**The distance to the site's neighbours, density of states near the Fermi level and maximum atomic spin moment of point defects in crystals that contain cobalt**

The table below lists the distance to the site's neighbours, density of states near the Fermi level and maximum atomic spin moment of 7 point defects in crystals that contain cobalt, all calculated with HSE06 in the unnamed code.

| crystal | crystal structure | defect | mean distance to neighbours (Å) | DOS within 0.4 eV of the Fermi level (states/eV per atom) | max. spin moment of an atom (μB) |
|---|---|---|---|---|---|
| CoPtO2 | R-3m | Au-doped, cell of 28 atoms | 2.11 | 0.083 | 0.912 |
| FeCo2Ge | Heusler | 25% Ni | 2.46 | 0.128 | 3.311 |
| FeCo2Si | Heusler | Cr-doped, cell of 32 atoms | 2.47 | 0.122 | 3.281 |
| AlFeCo2 | Heusler | Ir-doped, cell of 32 atoms | 2.53 | 0.375 | 3.224 |
| TaAlCo2 | Heusler | W-doped, cell of 32 atoms | 2.54 | 0.153 | 1.423 |
| FeCo | CsCl type | 12.5% Sc | 2.61 | 0.307 | 3.215 |
| Co | fcc | 12.5% Hf | 2.63 | 0.241 | 1.848 |

- The density of states near the Fermi level and the distance to the site's neighbours broadly rise together. Where the density of states near the Fermi level is higher, the distance to the site's neighbours is usually larger too.
- A counterexample is provided by Ir-doped AlFeCo2, whose density of states near the Fermi level of 0.375 states/eV per atom is higher than the 0.241 states/eV per atom of Co with 12.5% Hf, while its distance to the site's neighbours of 2.53 Å is smaller than that of Co with 12.5% Hf, which is 2.63 Å.
- The two ends of the range in distance to the site's neighbours are marked by Co with 12.5% Hf, with 2.63 Å, and by Au-doped CoPtO2, with 2.11 Å.